Using VASP, we computed the effective electron mass and minimum direct gap of 8 crystals that contain oxygen at the AM05 level. The results are listed in the table. All calculations were performed on structures that had previously been relaxed with PBE. The column for the mean atomic mass contains values derived from the chemical formulae, not from the calculations.

| crystal | structure | electron mass (mₑ) | mean atomic mass (u) | minimum direct gap (eV) |
|---|---|---|---|---|
| ZrSi2O6 | C222 | 0.7 | 27.0 | 5.40 |
| Si2SnO6 | C222 | 0.6 | 30.1 | 3.24 |
| LaYAl2O6 | Imm2 | 0.8 | 37.8 | 4.12 |
| ZrGeO4 | P-4m2 | 0.3 | 38.0 | 1.01 |
| La2Si3N4O3 | P-42_1m | 1.1 | 38.8 | 3.18 |
| ZrO2 | P2_1/c | 1.6 | 41.1 | 3.64 |
| SiSn3O8 | Pmmm | 0.2 | 42.7 | 0.82 |
| TaSbO5 | Pm | 0.5 | 54.7 | 1.79 |

Among the crystals considered, ZrO2 has the largest effective electron mass (1.6 mₑ), whereas SiSn3O8 has the smallest effective electron mass (0.2 mₑ). A larger minimum direct gap is, for most of the crystals, accompanied by a larger effective electron mass. Comparing ZrSi2O6 and La2Si3N4O3 shows a deviation from this behaviour, since ZrSi2O6 combines a larger minimum direct gap (5.40 eV against 3.18 eV) with an effective electron mass that is smaller (0.7 mₑ against 1.1 mₑ).